The following table presents the formation energies of 7 crystals that contain molybdenum, as calculated with r2SCAN using GPAW. The mean atomic mass requires no calculation of the crystal, since it is fixed by the chemical formula.

```
crystal	structure	mean atomic mass (u)	formation energy (eV/atom)
W2Mo2Si5Ge3	Pm	76	-0.2240
W3Mo2Si10	C2/m	68	-0.3670
HfTiNbMoO8	P2	45	-2.9401
TiV3Mo8	P-4m2	81	0.2465
RuW3Mo2	Amm2	141	0.1143
Nb2WMo2	R-3m	112	-0.0896
TaNb2WMo	Amm2	129	-0.0932
```

The highest formation energy in the table belongs to TiV3Mo8, with 0.2465 eV/atom. The lowest formation energy is that of HfTiNbMoO8, with −2.9401 eV/atom. Crystals with a higher mean atomic mass generally have a higher formation energy as well, although the relation is not strict. A counterexample is provided by TaNb2WMo and TiV3Mo8. With a mean atomic mass of 129 u, TaNb2WMo exceeds the 81 u of TiV3Mo8 in this respect, yet its formation energy is lower: −0.0932 eV/atom, as opposed to 0.2465 eV/atom for TiV3Mo8. The 3 crystals that contain niobium have a mean formation energy of −1.0410 eV/atom, while the remaining crystals have a mean of −0.0576 eV/atom.